Here we collect 15 crystals that contain tantalum and list their volume per atom, minimum optical phonon frequency, Poisson's ratio and shear modulus. All values were calculated with PET-OMat-S, using UPET.

| crystal | structure | volume per atom (Å³) | min. optical phonon at Γ (cm⁻¹) | Poisson's ratio | shear modulus (GPa) |
|---|---|---|---|---|---|
| TaIrSi | half-Heusler | 17.6 | 194 | 0.3376 | 75 |
| Ta2Nb3N5 | C2 | 11.1 | 187 | 0.2264 | 221 |
| TaW2Mo | P4/mmm | 16.5 | 142 | 0.3322 | 97 |
| Ta2AlC | R3m | 14.5 | 129 | 0.2529 | 111 |
| TaW4 | C2/m | 16.5 | 129 | 0.3177 | 114 |
| TaNb2WP4 | Amm2 | 15.7 | 125 | 0.2318 | 128 |
| TaNbSb2 | Imm2 | 21.6 | 103 | 0.2995 | 60 |
| Ti3TaSi4 | Pmm2 | 15.2 | 102 | 0.2747 | 77 |
| ZrTa4C5 | C2/m | 11.5 | 96 | 0.2379 | 185 |
| Ta2ReMoP4 | P3m1 | 15.1 | 92 | 0.2606 | 120 |
| Ta2NbAl9 | Fmmm | 16.0 | 90 | 0.2131 | 91 |
| Ta5Nb5Ge6 | Cm | 16.9 | 87 | 0.2556 | 109 |
| TaNbWMo3 | Cmm2 | 16.6 | 60 | 0.3402 | 84 |
| Ta6AlSiC4 | P-6m2 | 13.2 | 53 | 0.2522 | 138 |
| Ta3Nb2Ru5 | P2/m | 16.1 | -83 | 0.3363 | 87 |

A higher Poisson's ratio usually goes with a larger volume per atom in this table. This is a tendency, and it has exceptions. The tendency does not hold everywhere. Take Ta2AlC and Ta2NbAl9: Ta2AlC has the higher Poisson's ratio, 0.2529 against 0.2131, but its volume per atom of 14.5 Å³ is smaller than the 16.0 Å³ of Ta2NbAl9. The Poisson's ratio runs from 0.2131 for Ta2NbAl9 up to 0.3402 for TaNbWMo3. It helps to group the crystals. Those that contain aluminium, 3 in all, have a mean Poisson's ratio of 0.2394, while the others come to 0.2875. Whenever the phonon table shows a negative frequency, keep in mind that it is really an imaginary one. Its presence means that this form of the structure is not stable.